Listed below are 7 point defects in crystals that contain phosphorus together with their substitution energy and change in volume per atom. The values come from r2SCAN calculations performed in the unnamed plane-wave code.

| crystal | crystal structure | defect | substitution energy (eV) | change in volume (%) |
|---|---|---|---|---|
| GaInP2 | Cm | As-doped, cell of 36 atoms | 0.1 | 0.679 |
| Cd2Sn2Sb3P | C2 | Pb-doped, cell of 32 atoms | 0.4 | 0.727 |
| Ga3BSbP3 | Pmm2 | N-doped, cell of 32 atoms | 1.2 | −1.066 |
| Nb6AsP5 | C2 | W-doped, cell of 60 atoms | 1.2 | −0.421 |
| MgSiP2 | I-42d | In-doped, cell of 40 atoms | 1.9 | 0.047 |
| Ca3As2P | P-62m | Li-doped, cell of 36 atoms | 2.1 | −0.755 |
| GaAlP2 | Pmc2_1 | C-doped, cell of 32 atoms | 2.7 | −3.188 |

- Among the crystals listed, Pb-doped Cd2Sn2Sb3P has the largest change in volume per atom, at 0.727 %, while C-doped GaAlP2 has the smallest, at −3.188 %.
- Crystals with a higher substitution energy tend to have a smaller change in volume per atom, although the trend is not without exceptions.
- One departure concerns In-doped MgSiP2 and N-doped Ga3BSbP3. The substitution energy is 1.9 eV for In-doped MgSiP2 and 1.2 eV for N-doped Ga3BSbP3, while the change in volume per atom is 0.047 % and −1.066 % respectively, so the change in volume per atom of In-doped MgSiP2 is larger despite the higher substitution energy.

The defect energies are for neutral defects, with atoms exchanged with the pure elements.